**Crystals of space group P4/mmm: calculated minimum optical phonon frequency, maximum zone-centre phonon frequency without LO shift, volume per atom and formation energy**

Calculations with AM05, carried out in SIESTA, provide the minimum optical phonon frequency, maximum zone-centre phonon frequency without LO shift, volume per atom and formation energy of the 8 crystals of space group P4/mmm listed below.

```
crystal,min. optical phonon at Γ (cm⁻¹),"max. phonon at Γ, no LO shift (cm⁻¹)",volume per atom (Å³),formation energy (eV/atom)
NaSc2CuTe4,-59.2,246.79,25.1,-0.7495
ZnCdSn2O4,-256.8,283.81,14.0,-0.9231
ZnCdCu2O4,91.9,581.69,10.4,-0.7402
TaNbC2,183.2,619.37,10.9,-0.6725
Cu2AgRh,48.0,258.17,13.2,0.1228
NbAlCo2,170.6,354.56,12.5,-0.3842
ScAlN2,227.9,635.33,10.0,-1.6450
HfWO4,70.3,639.61,10.2,-2.4761
```

The minimum optical phonon frequency ranges from −256.8 cm⁻¹ for ZnCdSn2O4 to 227.9 cm⁻¹ for ScAlN2. As a rule, though not without exceptions, the crystals with the higher minimum optical phonon frequency are those with the smaller volume per atom. One exception is TaNbC2, compared with HfWO4. Although the minimum optical phonon frequency of TaNbC2 is higher (183.2 cm⁻¹ against 70.3 cm⁻¹), its volume per atom (10.9 Å³) is larger than that of HfWO4 (10.2 Å³). For the 3 crystals in the table that contain oxygen, the mean minimum optical phonon frequency amounts to −31.5 cm⁻¹. The remaining crystals average 114.1 cm⁻¹. Where a frequency in this table is negative, it represents an imaginary mode. A structure with such a mode is not stable in this form.